### The substitution energy and maximum gap near the Fermi level of point defects in crystals that contain aluminium

The table below lists the substitution energy and maximum gap near the Fermi level of 7 point defects in crystals that contain aluminium, as calculated with r2SCAN in VASP 6.6.1.

| crystal | crystal structure | defect | substitution energy (eV) | max. gap near the Fermi level (eV) |
|---|---|---|---|---|
| AlGa3O6 | R3 | Sn-doped, cell of 40 atoms | 3.450 | 3.53 |
| Al3Ga4As5P2 | R3m | In-doped, cell of 42 atoms | 0.372 | 1.19 |
| AlGa2In3N6 | Cm | Si-doped, cell of 36 atoms | -0.489 | 1.08 |
| Al4GaSb5 | Imm2 | S-doped, cell of 30 atoms | 0.079 | 0.94 |
| AlCuSe2 | I-42d | Br-doped, cell of 32 atoms | 2.053 | 0.92 |
| ScAlN2 | P-3m1 | Ti-doped, cell of 48 atoms | 0.187 | 0.47 |
| AlIn5As6 | Cm | Si-doped, cell of 24 atoms | 1.870 | 0.29 |

The substitution energy and the maximum gap near the Fermi level of these crystals do not appear to be related in any clear way. Of all the crystals listed, Sn-doped AlGa3O6 has the highest substitution energy (3.450 eV) and Si-doped AlGa2In3N6 the lowest (-0.489 eV).